Computed volume per atom and density of crystals of space group Immm

We calculated the volume per atom and density of 9 crystals of space group Immm with PBE, using VASP, and collected the results in the table below. The mean atomic mass is not a calculated result. It follows directly from the formula.

```
crystal      mean atomic mass (u)  volume per atom (Å³)  density (g/cm³)
Hf2MoN3                     82.49                  11.2           12.222
Ta4Al8CuPt3                 99.28                  15.8           10.439
Zr3HfC3N                    62.78                  12.7            8.203
Zr2MoN3                     53.40                  11.5            7.725
CoIr2Si6                    67.99                  14.6            7.708
Ti2MoN3                     38.95                   9.8            6.622
ScSbSe3                     80.73                  25.6            5.242
Mg3Sn2O5                    39.03                  13.3            4.886
YSc6N7                      32.62                  12.0            4.511
```

The density and the mean atomic mass mostly move together here. A crystal with a higher density usually also has a higher mean atomic mass. The trend does not hold for Zr2MoN3 and ScSbSe3. The density is 7.725 g/cm³ for Zr2MoN3 and 5.242 g/cm³ for ScSbSe3, while the mean atomic mass is 53.40 u for Zr2MoN3, which is lower than the 80.73 u of ScSbSe3.

Although the atoms in ScSbSe3 are heavier than those in Zr2MoN3, ScSbSe3 is less dense, because each atom occupies more volume: 25.6 Å³ compared with 11.5 Å³. Of all the crystals listed, Hf2MoN3 has the highest density at 12.222 g/cm³, while YSc6N7 has the lowest at 4.511 g/cm³.